We calculated distance to the site's neighbours and change in volume per atom for 11 point defects in crystals that contain platinum. All values come from PBEsol calculations carried out in VASP.

| crystal | crystal structure | defect | mean distance to neighbours (Å) | change in volume (%) |
|---|---|---|---|---|
| Cu4Ag3Pt | Pmm2 | 25% Pd | 2.710 | 3.0 |
| TiPt8 | I4/mmm | 12.5% Ni | 2.722 | -2.9 |
| PdPt | P4/mmm | 6.25% Pb, −0.5% biaxial strain in the (001) plane | 2.797 | 1.2 |
| LaGa2Pt3 | P6/mmm | 16.7% Al | 2.551 | -0.1 |
| Pt2Ge | P-62m | 16.7% Pd | 2.711 | -0.8 |
| ZnPt3 | Cu3Au type | Ir-doped, cell of 32 atoms | 2.726 | -0.2 |
| Pt2NCl | P-4m2 | Br-doped, cell of 32 atoms | 2.526 | 0.9 |
| PtRu | P4/mmm | Ag-doped, −1.6% biaxial strain in the (001) plane, cell of 32 atoms | 2.750 | 0.6 |
| PdPtSi2 | P2_1/m | 25% Al, −2% biaxial strain in the (100) plane | 2.593 | 0.5 |
| Pt2SiGe | P2_1/m | 6.25% Zn | 2.723 | 0.3 |
| PtRu3 | P-6m2 | 4.17% Ag, −1% biaxial strain in the (0001) plane | 2.686 | 0.4 |

Sorting the crystals by distance to the site's neighbours does not bring any clear order into their changes in volume per atom. For Cu4Ag3Pt with 25% Pd and Pt2Ge with 16.7% Pd, the distance to the site's neighbours is nearly equal (2.710 Å against 2.711 Å), whereas the change in volume per atom differs markedly (3.0 % against -0.8 %).